**Crystals of space group P3m1: bulk modulus, mean nearest-neighbour distance and elastic constant C33**

Calculated with PET-OMat-S in UPET, the bulk modulus, mean nearest-neighbour distance and elastic constant C33 of 9 crystals of space group P3m1 are collected in the table below.

| crystal | bulk modulus (GPa) | mean nearest-neighbour distance (Å) | C33 (GPa) |
|---|---|---|---|
| Cd2Hg2TeS3 | 44.49 | 2.6088 | 81.1 |
| MgCd2CuS4 | 56.06 | 2.4443 | 90.3 |
| GaIn2Sb2N | 45.78 | 2.4445 | 95.1 |
| AlGaIn2P4 | 66.94 | 2.4495 | 140.4 |
| Co2Ni2CuPd | 175.77 | 2.4802 | 315.9 |
| Ta3Ga2Mo3C4 | 211.17 | 2.2591 | 318.9 |
| Co5Ni2Cu | 172.25 | 2.4568 | 331.5 |
| ScGaInN3 | 178.73 | 2.2303 | 345.8 |
| TiCrWN3 | 273.88 | 2.0919 | 363.5 |

At 2.6088 Å, the mean nearest-neighbour distance of Cd2Hg2TeS3 is the largest in the set. That of TiCrWN3, 2.0919 Å, is the smallest. Where the mean nearest-neighbour distance is larger, the bulk modulus is usually lower. With a mean nearest-neighbour distance of 2.4802 Å, Co2Ni2CuPd exceeds MgCd2CuS4 (2.4443 Å) in this respect, yet the bulk modulus of Co2Ni2CuPd, 175.77 GPa, is higher than that of MgCd2CuS4, 56.06 GPa. With a mean nearest-neighbour distance of 2.4445 Å for GaIn2Sb2N and 2.4568 Å for Co5Ni2Cu, the two are almost alike in this respect, while their bulk moduli of 45.78 GPa and 172.25 GPa differ clearly. Whether every one of these crystals can actually be made is not something these calculations can show. Some of them exist only on paper.